### Films with (10-10) faces compared by band gap and electron affinity

For 14 films with (10-10) faces, the band gap and electron affinity below were calculated with r2SCAN in VASP.

| crystal | crystal structure | film | band gap (eV) | electron affinity (eV) |
|---|---|---|---|---|
| SiC(10-10) | wurtzite | 8.0 Å, H-capped | 3.38 | 1.8 |
| CsICl2(10-10) | R-3m | 3.6 Å | 3.24 | 3.6 |
| GaSb(10-10) | wurtzite | 15.2 Å | 0.63 | 4.0 |
| CdSe(10-10) | wurtzite | 11.2 Å | 1.56 | 4.4 |
| HgSe(10-10) | P3_121 | 13.5 Å | 1.35 | 4.7 |
| CsCdBr3(10-10) | P6_3/mmc | 19.8 Å | 3.66 | 2.4 |
| MgZn2Cd3O6(10-10) | P31m | 15.2 Å | 1.12 | 4.7 |
| MgTe(10-10) | P6_422 | 14.2 Å | 2.08 | 3.9 |
| GaAs(10-10) | wurtzite | 10.3 Å | 1.35 | 3.8 |
| SiSn(10-10) | P-3m1 | 7.3 Å, H-capped | 1.16 | 3.6 |
| InN(10-10) | wurtzite | 12.4 Å | 0.35 | 4.9 |
| CdS(10-10) | NiAs type | 13.2 Å | 1.00 | 5.0 |
| KAgBr2(10-10) | P-3m1 | 14.7 Å | 2.62 | 3.1 |
| LiGaPb2O6(10-10) | P-31m | 9.3 Å | 0.85 | 5.7 |

- As a rule, a larger band gap goes with a smaller electron affinity in this table.
- One exception: CdSe(10-10) has a larger band gap than SiSn(10-10) (1.56 eV against 1.16 eV), while its electron affinity is larger (4.4 eV against 3.6 eV).
- The tendency also fails for HgSe(10-10) and GaSb(10-10). Although the band gap of HgSe(10-10) is larger (1.35 eV against 0.63 eV), its electron affinity is larger (4.7 eV against 4.0 eV for GaSb(10-10)).
- The band gap averages 0.94 eV over the 3 crystals that contain gallium and 1.96 eV over all others.
- The band gap ranges from 0.35 eV for InN(10-10) to 3.66 eV for CsCdBr3(10-10).